This table gives calculated band gap and maximum atomic spin moment for 8 crystals that contain manganese. The method is r2SCAN0, and the program is VASP 6.6.1. The geometries are those obtained by relaxing each crystal with rev-vdW-DF2. Mean atomic masses are given by the formula of each crystal and are not results of the calculations.

```
crystal     structure  band gap (eV)  mean atomic mass (u)  max. spin moment of an atom (μB)
MnPO3            C2/m          5.690                    27                               4.6
MnCl2            C2/m          6.394                    42                               4.6
MnBi2S4          R-3m          2.320                    86                               4.6
MnBi2Te4         R-3m          1.511                   140                               4.5
Mn2P2Se3S3         R3          3.271                    50                               4.5
MnPSe3           C2/m          2.944                    65                               4.5
MnPS3            C2/m          3.761                    36                               4.5
MnPTe3           C2/m          0.000                    94                               4.0
```

The band gap ranges from 0.000 eV for MnPTe3 to 6.394 eV for MnCl2. In general, the band gap is smaller where the mean atomic mass is higher, though not in every case.

The tendency does not hold for MnCl2 and MnPO3. The mean atomic mass of MnCl2 is higher (42 u against 27 u), but its band gap is larger (6.394 eV against 5.690 eV). In the series MnPO3 5.690 eV, MnPS3 3.761 eV, MnPSe3 2.944 eV, MnPTe3 0.000 eV, only one element changes, moving down its group, and each step lowers the band gap.